Minimum direct gaps of crystals of space group P3m1 that contain nitrogen, calculated values

For 6 crystals of space group P3m1 that contain nitrogen, the minimum direct gaps given below were calculated at the LAK level using VASP. The geometries were not optimised in these runs but taken from relaxations performed with PBE. The mean atomic mass is not a calculated result but follows directly from the chemical formula.

```
crystal     minimum direct gap (eV)  mean atomic mass (u)
AlGa2N3                        3.01                    35
MgSiN2                         2.24                    20
YScAlN3                        2.19                    34
ScGa2In3N6                     1.05                    51
AlGa2In3N6                     0.94                    50
Al2PN                          0.23                    25
```

Within this set, the mean atomic mass shows no consistent dependence on the minimum direct gap. The minimum direct gap ranges from 0.23 eV for Al2PN to 3.01 eV for AlGa2N3.